**Calculated bulk modulus, formation energy, density and Young's modulus of crystals of space group R3**

Listed below are the bulk modulus, formation energy, density and Young's modulus of 9 crystals of space group R3, as calculated in SevenNet 0.13.0 with SevenNet-0.

| crystal | bulk modulus (GPa) | formation energy (eV/atom) | density (g/cm³) | Young's modulus (GPa) |
|---|---|---|---|---|
| Lu3ScAl2Ga2O12 | 154.35 | -3.024 | 7.271 | 196 |
| Pd4SeS7 | 92.87 | -0.209 | 5.729 | 20 |
| LiTi2InO6 | 120.72 | -2.587 | 4.668 | 145 |
| Al2SnPbO6 | 140.06 | -2.090 | 7.017 | 171 |
| Si14GeSn | 63.86 | 0.208 | 3.095 | 56 |
| Ti2AlGaO6 | 177.33 | -2.596 | 4.673 | 150 |
| ScIn3O6 | 155.60 | -2.074 | 6.213 | 151 |
| Pd4Se5S3 | 78.32 | -0.246 | 6.628 | 20 |
| Li2NbAsO6 | 71.96 | -1.991 | 4.232 | 69 |

In most cases, a higher formation energy is accompanied by a lower Young's modulus. Compared with Ti2AlGaO6, Al2SnPbO6 has the higher formation energy (-2.090 eV/atom against -2.596 eV/atom) and nevertheless the higher Young's modulus (171 GPa against 150 GPa), contrary to the tendency.